### Computed density of states near the Fermi level and formation energy for crystals of space group Pmc2_1

Using VASP with PBE, the density of states near the Fermi level and formation energy were calculated for 8 crystals of space group Pmc2_1, and the results are collected below. Mean atomic mass is included as a quantity fixed by the formula, independent of the calculations.

```
crystal  DOS within 0.2 eV of the Fermi level (states/eV per atom)  formation energy (eV/atom)  mean atomic mass (u)
PtIrSi2                                                        0.1                      -0.734                   111
PdIrSi2                                                        0.2                      -0.646                    89
NiIrSi2                                                        0.3                      -0.601                    77
AlNi2As                                                        0.4                      -0.404                    55
HfNiGe2                                                        0.6                      -0.299                    96
ZrWSi2                                                         0.7                      -0.358                    83
TiWSi2                                                         0.7                      -0.369                    72
TiMoSi2                                                        0.8                      -0.497                    50
```

- In terms of density of states near the Fermi level, TiMoSi2 (0.8 states/eV per atom) and PtIrSi2 (0.1 states/eV per atom) mark the two ends of the range.
- A higher formation energy is, for the most part, accompanied by a higher density of states near the Fermi level.
- The tendency does not hold for HfNiGe2 compared with TiMoSi2. Although the formation energy of HfNiGe2 is higher, -0.299 eV/atom as opposed to -0.497 eV/atom, its density of states near the Fermi level of 0.6 states/eV per atom is lower than the 0.8 states/eV per atom of TiMoSi2.
- Of the crystals listed, 3 contain iridium. Their mean density of states near the Fermi level is 0.2 states/eV per atom, while that of the others is 0.6 states/eV per atom.